Crystals of space group R3m: calculated effective electron mass, volume per atom and minimum direct gap

We calculate the effective electron mass, volume per atom and minimum direct gap of 13 crystals of space group R3m with r2SCAN+D3(BJ) in GPAW, and the table below gives the results.

```
crystal	electron mass (mₑ)	volume per atom (Å³)	minimum direct gap (eV)
CdPbTe2	0.291	37.9	0.97
Mg2AsI	0.197	31.1	1.29
GaTe	0.257	30.2	1.14
HgSnSe2	0.309	30.1	0.51
Mg2AsBr	0.193	28.0	0.55
In2SeS	0.145	27.7	1.00
GaInSe2	0.127	26.8	0.91
Ga2TeS	0.202	25.8	0.98
GaInSeS	0.156	25.3	1.32
GaInS2	0.198	23.7	1.48
Al2SeS	0.500	23.3	2.85
WS2	0.562	17.9	1.98
AlGaO3	0.333	10.4	2.50
```

AlGaO3 gives the smallest volume per atom we find in this table, 10.4 Å³, while CdPbTe2 gives the largest volume per atom, 37.9 Å³. As a tendency, the table pairs a larger minimum direct gap with a smaller volume per atom. Mg2AsI and GaInSe2 go against this tendency. The minimum direct gap of Mg2AsI is larger (1.29 eV against 0.91 eV), yet its volume per atom is larger (31.1 Å³ against 26.8 Å³). Likewise, CdPbTe2 shows the larger minimum direct gap (0.97 eV, compared with 0.51 eV for HgSnSe2), while its volume per atom is larger: 37.9 Å³ against 30.1 Å³ for HgSnSe2.